# Crystals of space group R3 that contain oxygen compared by density and Debye temperature

For 10 crystals of space group R3 that contain oxygen, we calculated the density and Debye temperature with SevenNet-0, using SevenNet. The results are collected in the table that follows.

| crystal | density (g/cm³) | elastic Debye temperature (K) |
|---|---|---|
| AlBi3O6 | 8.62 | 188.00 |
| ScFeBi2O6 | 7.59 | 319.52 |
| La2TiBiO6 | 6.46 | 253.24 |
| AlGaIn2O6 | 6.24 | 495.78 |
| ZnCdGeSnO6 | 6.06 | 358.54 |
| Mg2HfGeO6 | 6.02 | 519.77 |
| Al3InO6 | 4.99 | 684.25 |
| YAl2GaO6 | 4.95 | 608.35 |
| Sc3AlO6 | 3.87 | 697.92 |
| Na5Li3HfO6 | 3.71 | 442.60 |

The Debye temperature and the density are broadly linked in an inverse way, in that crystals with a higher Debye temperature mostly show a lower density. Compare Al3InO6 and Na5Li3HfO6: the Debye temperature is higher for Al3InO6 (684.25 K, against 442.60 K), while the density is higher (4.99 g/cm³, against 3.71 g/cm³). The highest density belongs to AlBi3O6 (8.62 g/cm³), while Na5Li3HfO6 has the lowest (3.71 g/cm³).

A calculation of this sort does not reveal whether all of these crystals can be synthesised. Several may exist only on paper.